The table holds calculated formation energy and density for 17 crystals that contain oxygen. All runs used r2SCAN in the unnamed plane-wave code.

```
crystal               formation energy (eV/atom)  density (g/cm³)
BaSrZrTiO6 (P4/nmm)                        −3.50            5.708
Sr3ZrNb2O9 (P-3m1)                         −3.23            5.602
LiLaNb2O7 (I-4m2)                          −3.07            4.977
Ti3WO8 (Immm)                              −2.98            5.900
HfWO5 (Amm2)                               −2.79            7.445
Sr2ScRuO6 (Fm-3m)                          −2.76            5.439
Mg2AlInO5 (P6_3/mmc)                       −2.72            4.409
AlGaO3 (R3c)                               −2.68            5.316
HfSi2SnO8 (Imm2)                           −2.68            6.613
HfWO5 (Pmc2_1)                             −2.65            6.283
Zr2Sn3O10 (Cmmm)                           −2.58            6.217
TiSnO4 (I-4m2)                             −2.52            5.059
TiSiGeSnO8 (Imm2)                          −2.39            5.540
NbSbO4 (P2_1/c)                            −2.26            5.504
Ca3Cu2HgO6 (P2/m)                          −1.82            5.936
SnC3O8 (C2)                                −1.09            4.186
IrO2 (I4_1/amd)                            −0.63           10.297
```

- Of all entries, IrO2 shows the highest formation energy, −0.63 eV/atom. At the other end is BaSrZrTiO6, with −3.50 eV/atom.
- In this table, the density and the formation energy show no clear relation.
- Averaged over the 3 crystals that contain strontium, the formation energy is −3.16 eV/atom, against −2.35 eV/atom for the rest.